## A table of crystals of space group P3_221 with their band gap and mean nearest-neighbour distance

Calculations with LDA in CP2K 2026.2 give the band gap and mean nearest-neighbour distance for the 7 crystals of space group P3_221 in the table below. The mean atomic mass is fixed by the composition, so it is given here without any calculation.

```
crystal,mean atomic mass (u),band gap (eV),mean nearest-neighbour distance (Å)
TiO2,26.62,3.4,1.792
SiS2,30.74,2.0,2.130
CdS,72.23,0.6,2.546
HgO,108.29,1.1,2.049
Se,78.97,0.3,2.460
CO2,14.67,6.2,1.385
SiSe2,62.01,1.3,2.292
```

Crystals with a higher mean atomic mass mostly have a smaller band gap. HgO and CdS go against this. Although HgO has the higher mean atomic mass of the two (108.29 u and 72.23 u), its band gap of 1.1 eV is larger than the 0.6 eV of CdS.